## Calculated shear modulus and bulk modulus of crystals that contain aluminium

Below are the shear modulus and bulk modulus of 9 crystals that contain aluminium. All values come from MACE-MPA-0 calculations run in MACE 0.3.16.

| crystal | structure | shear modulus (GPa) | bulk modulus (GPa) |
|---|---|---|---|
| AlGaIn3P5 | Cm | 35.41 | 78 |
| AlGaInSbAs2 | C2 | 25.96 | 55 |
| Al6Sb5As | P-62m | 17.87 | 55 |
| TaNb2AlCo8 | R3m | 70.46 | 221 |
| Al2CuRu | Cmme | 60.11 | 162 |
| AlPSe4 | I-4 | 10.81 | 18 |
| Al4InAs2P3 | Imm2 | 37.64 | 85 |
| Mg2AlInO5 | P6_3/mmc | 55.84 | 144 |
| Sc3Al3Ga5BN12 | P31m | 54.96 | 156 |

TaNb2AlCo8 has the highest bulk modulus, 221 GPa, while AlPSe4 has the lowest, 18 GPa. A higher bulk modulus is, as a rule, accompanied by a higher shear modulus. The tendency does not hold for Sc3Al3Ga5BN12 and Mg2AlInO5. Although the bulk modulus of Sc3Al3Ga5BN12, 156 GPa, is higher than that of Mg2AlInO5, 144 GPa, its shear modulus of 54.96 GPa is lower than the 55.84 GPa of Mg2AlInO5.